# Calculated work function and density of states near the Fermi level of films with (111) faces

The table below lists the work function and density of states near the Fermi level of 10 films with (111) faces, all calculated with LDA in VASP 6.6.1. The crystal structures were relaxed beforehand with PBE, a different method from the one used for these values.

```
crystal     crystal structure    film  work function (eV)  DOS within 0.2 eV of the Fermi level (states/eV per atom)
Ni3Pd(111)         Cu3Au type   8.4 Å               5.432                                                        1.9
Au(111)                   fcc  21.6 Å               5.606                                                        0.3
Zr3Al(111)         Cu3Au type   7.6 Å               4.248                                                        1.8
LaPd3(111)         Cu3Au type  12.2 Å               4.003                                                        0.3
Ni(111)                   fcc  16.3 Å               5.435                                                        1.9
YPb3(111)          Cu3Au type  14.1 Å               3.972                                                        0.6
CoSi2(111)           fluorite  15.5 Å               5.279                                                        0.5
VPt3(111)          Cu3Au type   4.5 Å               5.814                                                        1.0
Ta(111)                   bcc  22.0 Å               4.126                                                        1.3
Ni3Pt(111)         Cu3Au type   8.4 Å               5.577                                                        1.9
```

The work function barely differs between Au(111) (5.606 eV) and Ni3Pt(111) (5.577 eV), but the density of states near the Fermi level clearly does, at 0.3 states/eV per atom and 1.9 states/eV per atom. There is no clear trend linking work function and density of states near the Fermi level among these crystals. Among the 3 crystals that contain nickel, the mean density of states near the Fermi level is 1.9 states/eV per atom. The remaining crystals average 0.8 states/eV per atom.